### Sheets that contain antimony: electron affinity and ionisation energy

For 7 sheets that contain antimony, the electron affinity and ionisation energy given here were calculated with HSE03, using VASP 6.6.1. The calculations start from structures that had been relaxed beforehand with PBEsol.

| crystal | electron affinity (eV) | ionisation energy (eV) |
|---|---|---|
| GeSb2Te4 | 4.03 | 4.905 |
| SbAsTeSe2 | 4.69 | 5.472 |
| SbAsTe2Se | 4.03 | 4.936 |
| Sb2S3 | 4.62 | 6.431 |
| SnSb2Te4 | 4.18 | 4.859 |
| Sb4Se5S | 4.57 | 6.009 |
| PbSb2Te4 | 4.23 | 5.251 |

Where the electron affinity is larger, the ionisation energy is mostly higher as well. For SnSb2Te4 (electron affinity 4.18 eV, ionisation energy 4.859 eV) and SbAsTe2Se (electron affinity 4.03 eV, ionisation energy 4.936 eV), the tendency fails: the larger electron affinity belongs to SnSb2Te4, yet its ionisation energy is lower.